## Films with (110) faces that contain oxygen: calculated band gap, electron affinity and surface energy

We calculated the band gap, electron affinity and surface energy of 6 films with (110) faces that contain oxygen with PBEsol, using VASP, and the results are collected in the table.

| crystal | crystal structure | film | band gap (eV) | electron affinity (eV) | surface energy (J/m²) |
|---|---|---|---|---|---|
| HfTiO4(110) | C2/m | 3.6 Å | 3.8 | 3.885 | 0.661 |
| Ca3CdO4(110) | P4/mmm | 7.1 Å | 1.9 | 2.312 | 0.696 |
| CdO(110) | zinc blende | 10.7 Å | 0.4 | 5.378 | 0.813 |
| MgZnO2(110) | P4/mmm | 4.2 Å | 1.2 | 3.391 | 0.862 |
| ZrO2(110) | I4_1/amd | 5.6 Å | 3.9 | 2.754 | 1.462 |
| HfSiO4(110) | F-43m | 11.6 Å | 0.9 | 4.596 | 1.595 |

As a rule, though not a strict one, the crystals with a larger band gap are those with a smaller electron affinity. The tendency does not always hold. For HfTiO4(110) the band gap is 3.8 eV, for Ca3CdO4(110) it is 1.9 eV. The electron affinity of HfTiO4(110) is 3.885 eV, which is larger than the 2.312 eV of Ca3CdO4(110).